The table lists volume per atom and density for 18 crystals of four elements, calculated with PBE in VASP.

```
crystal      structure  volume per atom (Å³)  density (g/cm³)
AlGa2In3Sb6       P31m                33.247             5.17
TiAl2PbO6         Imm2                10.626             6.33
TaNb4C2N3           Pm                11.162             9.20
HfTi2TaN4         P3m1                10.440            10.16
Si12SnPbC2         R3m                19.266             3.70
HfTi2CN2          Immm                10.596             8.21
InCd2Ag4Pd        R-3m                18.901             9.64
K2Ba3Sr2Ca         R3m                60.413             2.42
Y2Sc3InSb6          Cm                27.860             5.75
LaMg2NbO6         C2/m                13.729             4.55
Ca4Zr4S7O5          P1                19.867             3.47
Cr3Mo3CN5         P3m1                 9.616             7.57
InAgMo2O8          I-4                12.740             5.89
CuAg3Br2Cl2       R-3m                22.030             5.82
Zn3Sn5SeS7        P3m1                29.654             3.83
Zr2HfTiN4         Imma                11.486             8.40
TiVMoN3           P3m1                 9.482             6.91
HfTaNbN3          P3m1                11.153            12.27
```

Of all entries, HfTaNbN3 reaches the highest density (12.27 g/cm³), while K2Ba3Sr2Ca has the lowest (2.42 g/cm³). A higher density tends to go with a smaller volume per atom in this set.

Compare InCd2Ag4Pd with TiAl2PbO6: density 9.64 g/cm³ and 6.33 g/cm³, volume per atom 18.901 Å³ and 10.626 Å³. Here the higher density comes with the larger volume per atom. Although the atoms of InCd2Ag4Pd take up more room than those of TiAl2PbO6, InCd2Ag4Pd is denser. Its atoms are heavier on average, at 109.69 u against 40.50 u, and this is enough to explain the difference, since density is mean atomic mass divided by volume per atom. The 3 crystals that contain tantalum have a mean density of 10.54 g/cm³, the others one of 5.84 g/cm³.